**Exercise: density of states near the Fermi level, distance to the site's neighbours and change in volume per atom for a set of point defects in crystals that contain magnesium**

The table below listed the density of states near the Fermi level, distance to the site's neighbours and change in volume per atom of 8 point defects in crystals that contain magnesium, all calculated with LDA in CP2K.

| crystal | crystal structure | defect | DOS within 0.4 eV of the Fermi level (states/eV per atom) | mean distance to neighbours (Å) | change in volume (%) |
|---|---|---|---|---|---|
| Mg2Sc | I4_1/amd | 12.5% In | 0.91 | 3.3071 | −0.2 |
| MgCuPI | Pmm2 | 12.5% Te | 0.44 | 2.6629 | 2.2 |
| MgZrCu2C2 | P4/mmm | 12.5% N | 0.42 | 1.8634 | −0.7 |
| Mg | hcp | 6.25% Si | 0.34 | 3.0801 | −3.0 |
| MgCu2O3 | Pmmn | 8.33% N | 0.34 | 2.0442 | −0.9 |
| MgSi2B2 | Pnnm | 25% N | 0.30 | 1.6258 | −10.2 |
| Mg2Pb | antifluorite | 25% Al | 0.25 | 2.8504 | −2.1 |
| Mg4InSb | R-3m | Ge-doped, cell of 24 atoms | 0.19 | 2.8357 | −2.7 |

Crystals with a higher density of states near the Fermi level mostly had a larger change in volume per atom as well, though the tendency was not strict. This did not hold for Mg with 6.25% Si and Mg2Pb with 25% Al. Although the density of states near the Fermi level was higher for Mg with 6.25% Si (0.34 states/eV per atom) than for Mg2Pb with 25% Al (0.25 states/eV per atom), the change in volume per atom of Mg with 6.25% Si (−3.0 %) was smaller than that of Mg2Pb with 25% Al (−2.1 %). The comparison of MgSi2B2 with 25% N and Ge-doped Mg4InSb gave a further exception. For MgSi2B2 with 25% N the density of states near the Fermi level came out higher, at 0.30 states/eV per atom against 0.19 states/eV per atom, and the change in volume per atom came out smaller, at −10.2 % against −2.7 %.